This exercise uses calculated data for 8 crystals of space group R3m. The table gives elastic constant C12, shear modulus, lattice parameter a and elastic constant C44, obtained with PBE+D3(BJ) in CP2K.

```
crystal     C12 (GPa)  shear modulus (GPa)   a (Å)  C44 (GPa)
ZnSiN2         108.79                   93  3.0638       79.2
AlGaIn2Sb4      30.34                   24  4.5021       20.9
ZnHgS2          46.20                   21  3.9790       18.7
In2SeS          22.94                   16  3.9685       10.7
Cd2TeSe         35.73                   14  4.4887       11.5
Cd2PCl          47.50                    8  4.3300        4.6
Cd2AsCl         43.95                    7  4.4722        5.1
Cd2SbCl         40.91                    4  4.7422        4.8
```

The shear modulus and the elastic constant C44 go roughly hand in hand here. A higher shear modulus generally comes with a higher elastic constant C44. An example against the trend is In2SeS compared with Cd2TeSe. With 16 GPa against 14 GPa, In2SeS has the higher shear modulus. Its elastic constant C44, however, is lower: 10.7 GPa against 11.5 GPa.